The data set covers 6 films that contain rubidium. For each of them the electron affinity and minimum direct gap were calculated in GPAW with HSE06@PBE, and the results are listed in the table. The geometries come from an earlier relaxation with PBEsol and were kept as they were for the present calculations.

```
crystal         crystal structure                    film  electron affinity (eV)  minimum direct gap (eV)
RbInS2(110)                 I-42d                  10.4 Å                    2.77                     3.12
RbBSe3(010)                P2_1/c                  18.4 Å                    1.79                     2.72
RbNaLi2O2(100)             Pmn2_1                   3.4 Å                    1.22                     2.86
RbK2Cl3(110)               I4/mmm                   6.3 Å                    1.04                     6.10
RbKCl2(110)                     –  9 Å, Rb at the surface                    1.04                     5.61
RbCl(001)               rock salt                   9.8 Å                    1.01                     6.05
```

A larger minimum direct gap mostly goes together with a smaller electron affinity in this set, with some exceptions. An example that runs the other way is RbInS2(110), whose minimum direct gap of 3.12 eV is larger than the 2.72 eV of RbBSe3(010), while its electron affinity, 2.77 eV, is larger than the 1.79 eV found for RbBSe3(010). The mean electron affinity is 1.03 eV among the 3 crystals that contain chlorine and 1.93 eV among the rest.